**Table of density, mean nearest-neighbour distance and maximum atomic spin moment for crystals of space group P6_3/mmc that contain silicon**

We consider 9 crystals of space group P6_3/mmc that contain silicon. Their density, mean nearest-neighbour distance and maximum atomic spin moment were calculated with VASP 6.6.1 at the PBEsol level and are listed below. Of the quantities listed, only the mean atomic mass is obtained from the formula rather than from the calculations.

| crystal | density (g/cm³) | mean nearest-neighbour distance (Å) | mean atomic mass (u) | max. spin moment of an atom (μB) |
|---|---|---|---|---|
| V3Si | 5.9 | 2.58 | 45.23 | 0.107 |
| VPtSi | 11.2 | 2.50 | 91.37 | 0.351 |
| Mn3Si | 7.3 | 2.47 | 48.22 | 1.307 |
| MnNiSi | 7.1 | 2.34 | 47.24 | 2.274 |
| CrCoSi | 7.0 | 2.34 | 46.34 | 1.336 |
| MnCoSi | 7.2 | 2.33 | 47.32 | 2.125 |
| Fe2Si | 7.1 | 2.32 | 46.59 | 2.035 |
| CoNiSi | 7.7 | 2.30 | 48.57 | 0.203 |
| FeSi | 4.7 | 2.24 | 41.97 | 1.381 |

A tendency can be seen in the table: a higher density mostly comes with a higher mean atomic mass. The density is highest for VPtSi, at 11.2 g/cm³, and lowest for FeSi, at 4.7 g/cm³.